**Volume per atom and density calculated for crystals of space group I4_1/amd**

The following table gives volume per atom and density for 7 crystals of space group I4_1/amd. The values were obtained with rigid-ion Morse, as implemented in LAMMPS. The mean atomic mass is derived from the composition and does not depend on the calculations.

```json
[
  {"crystal": "LiAlO2", "mean atomic mass (u)": 16.5, "volume per atom (Å³)": 7.787, "density (g/cm³)": 3.514},
  {"crystal": "TiO2", "mean atomic mass (u)": 26.6, "volume per atom (Å³)": 11.413, "density (g/cm³)": 3.873},
  {"crystal": "ZrSiO4", "mean atomic mass (u)": 30.6, "volume per atom (Å³)": 10.916, "density (g/cm³)": 4.647},
  {"crystal": "ZrGeO4", "mean atomic mass (u)": 38.0, "volume per atom (Å³)": 11.814, "density (g/cm³)": 5.338},
  {"crystal": "SnSiO4", "mean atomic mass (u)": 35.1, "volume per atom (Å³)": 10.749, "density (g/cm³)": 5.428},
  {"crystal": "ZrSnO4", "mean atomic mass (u)": 45.7, "volume per atom (Å³)": 13.467, "density (g/cm³)": 5.629},
  {"crystal": "SnO2", "mean atomic mass (u)": 50.2, "volume per atom (Å³)": 13.226, "density (g/cm³)": 6.307}
]
```

The largest volume per atom belongs to ZrSnO4 (13.467 Å³). The smallest belongs to LiAlO2 (7.787 Å³). The volume per atom and the mean atomic mass tend to rise together: a larger volume per atom usually comes with a higher mean atomic mass. TiO2 and SnSiO4 run against this tendency. The volume per atom is 11.413 Å³ for TiO2 and 10.749 Å³ for SnSiO4, but the mean atomic mass of TiO2, 26.6 u, is lower than that of SnSiO4, 35.1 u. Along ZrSiO4 10.916 Å³, ZrGeO4 11.814 Å³, ZrSnO4 13.467 Å³, where a single element moves down its group, the volume per atom grows at each step. Of the crystals in the table, 3 contain tin. Their mean volume per atom is 12.481 Å³, while the others average 10.482 Å³.